Below are 9 crystals that contain iodine with their formation energy and band gap, calculated with PBEsol using VASP 6.6.1. Mean atomic masses were taken from the formulas rather than calculated.

```
crystal,structure,formation energy (eV/atom),mean atomic mass (u),band gap (eV)
K10IN3,P-6m2,0.17,40.0,0.000
Pb2IN,R-3m,0.06,138.8,0.000
CsAg2ICl2,P2_1/m,-0.96,91.1,2.195
Sn2INF4,Pmmm,-1.02,56.8,0.000
RbK2BiI6,Fm-3m,-1.13,113.4,2.727
BaCaPI,Pmm2,-1.16,83.8,0.505
LiVI2F,P2/m,-1.30,66.1,0.343
NaI,rock salt,-1.41,74.9,3.603
CsRb3Ba4I12,Pm,-1.88,123.1,3.574
```

The 3 crystals that contain nitrogen have a mean band gap of 0.000 eV, the rest one of 2.158 eV. The band gap mostly goes down as the formation energy goes up. Compare CsAg2ICl2 and LiVI2F. The formation energy is −0.96 eV/atom for CsAg2ICl2 and −1.30 eV/atom for LiVI2F, so CsAg2ICl2 has the higher formation energy. Still, its band gap of 2.195 eV is larger than the 0.343 eV of LiVI2F.